Films with (010) faces: calculated surface energy and mean nearest-neighbour distance

Below are the surface energy and mean nearest-neighbour distance for 10 films with (010) faces. All values come from PBEsol calculations that I ran in VASP.

```
crystal,crystal structure,film,surface energy (J/m²),mean nearest-neighbour distance (Å)
FeCo(010),Cmmm,6.0 Å,2.6,2.38
HfPt2TeSe5(010),Cm,5.6 Å,0.9,2.47
InSe(010),Pnnm,11.1 Å,0.6,2.72
PdPtSe4(010),P2_1/c,8.9 Å,0.6,2.38
Ti2Al2CN(010),Imm2,6.2 Å,1.4,2.02
In2Pd(010),I4/mmm,7.3 Å,0.8,2.81
FeCoNi(010),Imm2,8.8 Å,2.8,2.43
Nb2O5(010),Pmmn,6.4 Å,0.7,1.87
Zn2SiO4(010),Pbam,14.1 Å,1.0,1.84
AlGa2In2P5(010),Cm,4.0 Å,0.6,2.33
```

Knowing the surface energy of a crystal in this set tells me little about its mean nearest-neighbour distance.